### Crystals of three elements and their calculated maximum zone-centre phonon frequency without LO shift, Poisson's ratio and Young's modulus

The table below lists the maximum zone-centre phonon frequency without LO shift, Poisson's ratio and Young's modulus of 15 crystals of three elements, calculated with EAM in LAMMPS.

| crystal | structure | max. phonon at Γ, no LO shift (cm⁻¹) | Poisson's ratio | Young's modulus (GPa) |
|---|---|---|---|---|
| CoNiCu2 | P4mm | 301 | 0.2979 | 166 |
| FeNi3Pd2 | P4mm | 282 | 0.3503 | 136 |
| Fe12PdPt3 | I4/mmm | 265 | 0.3788 | 110 |
| Co3PdPt2 | P3m1 | 279 | 0.3581 | 180 |
| Co2NiCu | P4/mmm | 310 | 0.3201 | 182 |
| CoCu6Ag | P4/mmm | 259 | 0.3838 | 80 |
| ZrTiCu2 | P4/mmm | 251 | 0.3447 | 111 |
| AlCuPt | half-Heusler | 278 | 0.4737 | 21 |
| FeCo2Pd2 | R3m | 282 | 0.3543 | 151 |
| TiAgPt2 | P4/mmm | 252 | 0.3876 | 123 |
| CoNi4Pd5 | P-6m2 | 252 | 0.3628 | 129 |
| CoCuAg | Imm2 | 225 | 0.3911 | 88 |
| Al2CoNi | P2_1 | 416 | 0.3133 | 197 |
| Co6CuPd | Pmm2 | 305 | 0.3499 | 151 |
| Zr2FeNi3 | R-3m | 382 | 0.3039 | 191 |

Among the crystals considered, Al2CoNi has the highest maximum zone-centre phonon frequency without LO shift (416 cm⁻¹) and CoCuAg the lowest (225 cm⁻¹). The data suggest that the maximum zone-centre phonon frequency without LO shift is generally higher in crystals whose Young's modulus is higher. One departure from the trend involves ZrTiCu2 and AlCuPt: ZrTiCu2 has the higher Young's modulus of the two (111 GPa versus 21 GPa) but the lower maximum zone-centre phonon frequency without LO shift (251 cm⁻¹ versus 278 cm⁻¹). The 6 crystals that contain nickel have a mean maximum zone-centre phonon frequency without LO shift of 324 cm⁻¹, compared with 266 cm⁻¹ for the remainder.